Current results on layer spacing, mean nearest-neighbour distance and density of states near the Fermi level for sheets that contain sulfur

Below are the layer spacing, mean nearest-neighbour distance and density of states near the Fermi level for 15 sheets that contain sulfur. I obtained every value from PBE+D3(BJ) calculations run in GPAW.

| crystal | form | layer spacing (Å) | mean nearest-neighbour distance (Å) | DOS within 0.2 eV of the Fermi level (states/eV per atom) |
|---|---|---|---|---|
| PtSeS | 4 layers | 4.7676 | 2.45 | 0.125 |
| PtTeS | 3 layers | 5.4336 | 2.56 | 0.590 |
| ZrHfTaS6 | 2 layers | 5.7757 | 2.50 | 0.312 |
| MoSnSe2S2 | 2 layers | 5.8210 | 2.48 | 0.348 |
| Hf3TaSe5S3 | 2 layers | 6.0249 | 2.56 | 0.285 |
| ZrSnSe3S | 2 layers | 6.0651 | 2.63 | 0.191 |
| Sn2TeSeS2 | 2 layers | 6.0724 | 2.66 | 0.127 |
| HfTeS | parallel, S over S | 6.2629 | 2.65 | 0.222 |
| GaAuS2 | 4 layers | 6.2632 | 2.36 | 0.239 |
| SiSnTe2S2 | 3 layers | 6.2903 | 2.51 | 0.385 |
| Hf3Te3Se2S | 2 layers | 6.3709 | 2.69 | 0.217 |
| Ta2SiS2 | parallel, S over S | 9.1861 | 2.50 | 0.345 |
| Pt2TeSeS2 | 3 layers | 9.6276 | 2.50 | 0.201 |
| B2TeS2 | parallel, S over S | 10.0066 | 2.04 | 0.289 |
| ZnAl2S4 | parallel, S over Al | 11.6859 | 2.28 | 0.108 |

As far as these results go, there is no clear link between density of states near the Fermi level and layer spacing. Among these results, ZnAl2S4 has the lowest density of states near the Fermi level (0.108 states/eV per atom) and PtTeS the highest density of states near the Fermi level (0.590 states/eV per atom). Although MoSnSe2S2 (0.348 states/eV per atom) and Ta2SiS2 (0.345 states/eV per atom) are nearly equal in density of states near the Fermi level, they differ clearly in layer spacing, with 5.8210 Å and 9.1861 Å respectively.